The maximum atomic spin moment and gap between filled and empty levels listed here for 9 point defects in crystals that contain oxygen are calculated values (r2SCAN, VASP). The calculations use structures relaxed previously with PBEsol.

```
crystal    crystal structure                                                                               defect  max. spin moment of an atom (μB)  gap between filled and empty levels (eV)
HfO2                P4_2/mnm                                                            N-doped, cell of 24 atoms                             0.547                                      1.56
NaHO                  P2_1/m                                                          H vacancy, cell of 23 atoms                             0.716                                      1.20
LaAlO3                  R-3c                                                           Nb-doped, cell of 40 atoms                             1.505                                      0.89
CaFeSi2O6               C2/c                                                                              4.17% N                             3.834                                      0.39
AlGa2InO6                 R3                                                           Pb-doped, cell of 40 atoms                             0.252                                      0.10
ZrO2                  Pca2_1                                                         Zr vacancy, cell of 23 atoms                             0.675                                      0.00
MnO                     R-3m               Mn vacancy, −3.6% biaxial strain in the (0001) plane, cell of 27 atoms                             4.425                                      0.00
ZnBe3O4                I-42m  Be vacancy (site 2 of 2), +0.5% biaxial strain in the (001) plane, cell of 39 atoms                             0.263                                      0.00
GdTaO4                  C2/c                                                           Cl-doped, cell of 24 atoms                             6.771                                      0.00
```

A plot of gap between filled and empty levels against maximum atomic spin moment for these crystals would show scatter rather than a trend.